Density of states near the Fermi level, change in volume per atom and distance to the site's neighbours in a set of point defects in crystals that contain palladium

Below are the density of states near the Fermi level, change in volume per atom and distance to the site's neighbours of 8 point defects in crystals that contain palladium. We calculated them with PBE, using VASP 6.6.1.

```
crystal   crystal structure                      defect  DOS within 0.4 eV of the Fermi level (states/eV per atom)  change in volume (%)  mean distance to neighbours (Å)
FePd                   R-3m                      25% Mn                                                        1.0                 1.857                             2.72
FePd3            Cu3Au type                    12.5% Mn                                                        1.0                 0.205                             2.77
Ti2ZnPd                P4mm  Cu-doped, cell of 32 atoms                                                        0.7                −0.476                             2.88
Y3Pd4                   R-3                    12.5% Au                                                        0.6                 1.107                             3.01
PdSe2                  Pa-3                    6.25% Cl                                                        0.6                −0.424                             2.75
In2Pd2Bi               P3m1                    8.33% Pb                                                        0.4                 1.189                             2.95
PdPt3Si2               C222  Au-doped, cell of 24 atoms                                                        0.3                 1.049                             2.76
Al2AgPd             Heusler                    12.5% Si                                                        0.3                 0.569                             2.76
```

Of all the crystals here, Y3Pd4 with 12.5% Au has the largest distance to the site's neighbours: 3.01 Å. At the other end sits FePd with 25% Mn, with 2.72 Å. These crystals show no clear relation between density of states near the Fermi level and distance to the site's neighbours.